For 9 films that contain gallium I calculated the electron affinity, ionisation energy and band gap with revPBE, running the calculations in SIESTA. The table lists the results. I took the crystal structures as relaxed with PBE and did not relax them again.

\begin{tabular}{lrrrrr}
\hline
crystal & crystal structure & film & electron affinity (eV) & ionisation energy (eV) & band gap (eV) \\
\hline
Ga3AsP2(010) & Imm2 & 11.8 Å & 3.9 & 4.977 & 1.1 \\
Ga2O3(0001) & R-3c & 9.1 Å & 4.0 & 6.697 & 2.7 \\
Ga5Sb4As(100) & I-4m2 & 6.5 Å & 4.2 & 4.421 & 0.2 \\
Al2GaAs3(100) & I-4m2 & 8.1 Å & 3.8 & 5.040 & 1.2 \\
AlGaIn2Sb4(11-20) & R3m & 11.4 Å & 3.7 & 4.412 & 0.7 \\
AlGaO3(100) & C2/m & 10.4 Å & 4.2 & 6.774 & 2.5 \\
BaCaGa4P4(11-20) & P-3m1 & 7.9 Å & 2.7 & 2.880 & 0.2 \\
Al4GaAs2P3(100) & Imm2 & 4.0 Å & 3.4 & 5.618 & 2.2 \\
GaN(10-10) & wurtzite & 11.2 Å & 3.8 & 5.407 & 1.6 \\
\hline
\end{tabular}

As a rule, the band gap is larger where the ionisation energy is higher, though not in every case. Ga5Sb4As(100) has a higher ionisation energy than AlGaIn2Sb4(11-20) (4.421 eV against 4.412 eV), yet its band gap is smaller (0.2 eV against 0.7 eV).